### Results for crystals of space group Cm: formation energy and maximum atomic spin moment

For 9 crystals of space group Cm, the formation energy and maximum atomic spin moment were computed with VASP 6.6.1 using PBE+U. The values are collected in the table below.

| crystal | formation energy (eV/atom) | max. spin moment of an atom (μB) |
|---|---|---|
| NaTi3MnO8 | −3.056 | 3.84 |
| Sr2V6O13 | −2.687 | 1.81 |
| Zn8CoNiO10 | −1.652 | 2.70 |
| Na8Mn5O10 | −1.731 | 3.52 |
| Ba2In2CoO6 | −2.162 | 2.55 |
| Cs4CrSbO5 | −1.793 | 2.88 |
| MgV4CoO8 | −2.481 | 2.69 |
| NaTa4Fe5O18 | −2.455 | 4.26 |
| Ca2CrGeO5 | −2.637 | 3.73 |

The formation energy ranges from −3.056 eV/atom for NaTi3MnO8 to −1.652 eV/atom for Zn8CoNiO10. No clear relation between formation energy and maximum atomic spin moment emerges from this table. Similar as they are in formation energy (−2.687 eV/atom for Sr2V6O13, −2.637 eV/atom for Ca2CrGeO5), these two crystals are far apart in maximum atomic spin moment (1.81 μB and 3.73 μB).

Calculations of this kind do not show whether all of these crystals can be made. Some of them exist only on paper.